## The maximum zone-centre phonon frequency without LO shift, longitudinal speed of sound, lattice parameter a and elastic constant C11 of crystals of space group P3m1 that contain carbon

The table lists the maximum zone-centre phonon frequency without LO shift, longitudinal speed of sound, lattice parameter a and elastic constant C11 of 12 crystals of space group P3m1 that contain carbon. All values were calculated with PET-OMat-S in UPET 0.3.1.

<table>
<tr><th>crystal</th><th>max. phonon at Γ, no LO shift (cm⁻¹)</th><th>longitudinal speed of sound (km/s)</th><th>a (Å)</th><th>C11 (GPa)</th></tr>
<tr><td>Si3PbC4</td><td>878.66</td><td>7.566</td><td>3.245</td><td>338.3</td></tr>
<tr><td>NbSi3C4</td><td>844.07</td><td>9.047</td><td>3.145</td><td>388.1</td></tr>
<tr><td>TaW2CN2</td><td>700.74</td><td>6.314</td><td>2.921</td><td>627.6</td></tr>
<tr><td>NbVCN</td><td>693.82</td><td>8.119</td><td>2.912</td><td>495.8</td></tr>
<tr><td>CrMoCN</td><td>631.66</td><td>8.550</td><td>2.831</td><td>471.3</td></tr>
<tr><td>HfNb3Mo2C3</td><td>629.18</td><td>6.027</td><td>3.129</td><td>380.7</td></tr>
<tr><td>TaRuCN</td><td>620.12</td><td>5.084</td><td>2.972</td><td>311.5</td></tr>
<tr><td>Hf3Nb3CN5</td><td>617.20</td><td>6.378</td><td>3.194</td><td>433.1</td></tr>
<tr><td>Hf5Ti3C4</td><td>613.23</td><td>4.790</td><td>3.189</td><td>288.3</td></tr>
<tr><td>ZrHf2CN2</td><td>598.06</td><td>6.237</td><td>3.254</td><td>431.9</td></tr>
<tr><td>Ga2CS</td><td>590.49</td><td>5.549</td><td>3.510</td><td>196.4</td></tr>
<tr><td>Cr4MoAs4C</td><td>500.22</td><td>6.169</td><td>3.107</td><td>247.8</td></tr>
</table>

The maximum zone-centre phonon frequency without LO shift ranges from 500.22 cm⁻¹ for Cr4MoAs4C to 878.66 cm⁻¹ for Si3PbC4. In most pairs of crystals, the one with the higher longitudinal speed of sound also has the higher maximum zone-centre phonon frequency without LO shift. ZrHf2CN2 and TaRuCN break the tendency. With 6.237 km/s, the longitudinal speed of sound of ZrHf2CN2 is higher than the 5.084 km/s of TaRuCN. Its maximum zone-centre phonon frequency without LO shift, 598.06 cm⁻¹, is lower than the 620.12 cm⁻¹ of TaRuCN.